# Surface energy and mean nearest-neighbour distance of films with (11-20) faces

The surface energy and mean nearest-neighbour distance in this table come from PET-OMat-S+D3(BJ) calculations in UPET and cover 16 films with (11-20) faces.

| crystal | crystal structure | film | surface energy (J/m²) | mean nearest-neighbour distance (Å) |
|---|---|---|---|---|
| MgZn3O4(11-20) | P3m1 | 8.1 Å | 1.3 | 1.939 |
| ZnCdSe2(11-20) | R3m | 8.4 Å | 0.4 | 2.477 |
| NaCoO2(11-20) | R-3m | 7.2 Å | 1.6 | 1.992 |
| AlGa4Sb5(11-20) | R3m | 8.8 Å | 0.7 | 2.658 |
| CdSnO3(11-20) | R-3 | 5.5 Å | 1.2 | 2.072 |
| ZnTe(11-20) | wurtzite | 12.8 Å | 0.4 | 2.610 |
| AlInSe3(11-20) | R3c | 6.6 Å | 0.5 | 2.480 |
| LaGdO3(11-20) | P3m1 | 3.8 Å | 1.2 | 2.190 |
| GaInSbAs(11-20) | R3m | 4.3 Å | 0.6 | 2.537 |
| GaInN2(11-20) | P3m1 | 5.0 Å | 1.6 | 1.952 |
| RbGdS2(11-20) | R-3m | 8.1 Å | 0.8 | 2.810 |
| Al2AsP(11-20) | R3m | 7.9 Å | 1.0 | 2.361 |
| ZnGeN2(11-20) | R3m | 4.8 Å | 1.6 | 1.837 |
| Al2PN(11-20) | R3m | 5.2 Å | 1.1 | 1.970 |
| ZnCd3Te2Se2(11-20) | P3m1 | 8.9 Å | 0.3 | 2.618 |
| Gd2O3(11-20) | P-3m1 | 7.4 Å | 1.6 | 2.208 |

The largest mean nearest-neighbour distance in the table belongs to RbGdS2(11-20) (2.810 Å), the smallest to ZnGeN2(11-20) (1.837 Å). On the whole, mean nearest-neighbour distance falls as surface energy rises in this table, with some exceptions. One exception is RbGdS2(11-20): its surface energy is higher than that of ZnCdSe2(11-20) (0.8 J/m² against 0.4 J/m²), yet its mean nearest-neighbour distance is larger (2.810 Å against 2.477 Å).